Ionisation energy and electron affinity calculated for films with (001) faces

Here the ionisation energy and electron affinity of 14 films with (001) faces are shown. Each value was calculated in GPAW, with HSE06@PBE as the method. The crystal structures used here had been relaxed beforehand with a different method, PBEsol.

```
crystal,crystal structure,film,ionisation energy (eV),electron affinity (eV)
SnO2(001),rutile,9.6 Å,7.98,5.7
PtI2(001),P2_1/c,10.2 Å,6.31,5.2
PdPtSe4(001),P2_1/c,8.9 Å,5.33,4.5
ZnO(001),rock salt,12.8 Å,6.54,4.0
SiO2(001),rutile,8.0 Å,8.20,3.6
Si3Ge2(001),C2/m,"16.0 Å, H-capped",4.98,3.5
SiGe(001),C2/c,"8.3 Å, H-capped",5.31,3.2
MgZnO2(001),–,"8 Å, Zn at the surface",6.35,3.2
YN(001),rock salt,7.3 Å,3.89,2.4
MgS(001),rock salt,5.2 Å,6.45,2.1
KHgSe(001),–,"7 Å, K at the surface",3.62,2.1
HfO2(001),rutile,9.6 Å,7.27,1.7
CsCl(001),rock salt,3.4 Å,6.66,1.0
Ba2ZrO4(001),I4/mmm,20.2 Å,5.01,0.8
```

The ionisation energy does not follow the electron affinity in any clear way for the crystals listed here. The smallest electron affinity in this set, 0.8 eV, belongs to Ba2ZrO4(001), and the largest electron affinity, 5.7 eV, belongs to SnO2(001).